Calculations with PBE in VASP give the formation energy and lattice parameter a of the 10 crystals of space group Pmmn that contain phosphorus listed here.

| crystal | formation energy (eV/atom) | a (Å) |
|---|---|---|
| TaAsP | -0.35 | 3.33 |
| Cr2Fe6P3 | -0.36 | 3.53 |
| Ni6Mo2P3 | -0.48 | 3.53 |
| V2Co6P3 | -0.53 | 3.40 |
| TbCo8As2P3 | -0.57 | 3.58 |
| TmNi8P5 | -0.63 | 3.57 |
| LaCr2P2 | -0.63 | 4.26 |
| SrCo8P5 | -0.67 | 3.55 |
| NdNi8SiP4 | -0.67 | 3.63 |
| DyHo3Mn4P4 | -0.80 | 3.87 |

Among these crystals, the lattice parameter a is largest for LaCr2P2 and smallest for TaAsP, at 4.26 Å and 3.33 Å respectively. On the whole, the crystals whose formation energy is higher are those whose lattice parameter a is smaller. One counterexample is TbCo8As2P3, whose formation energy of -0.57 eV/atom is higher than that of SrCo8P5 (-0.67 eV/atom), although its lattice parameter a, 3.58 Å, is larger than the 3.55 Å of SrCo8P5.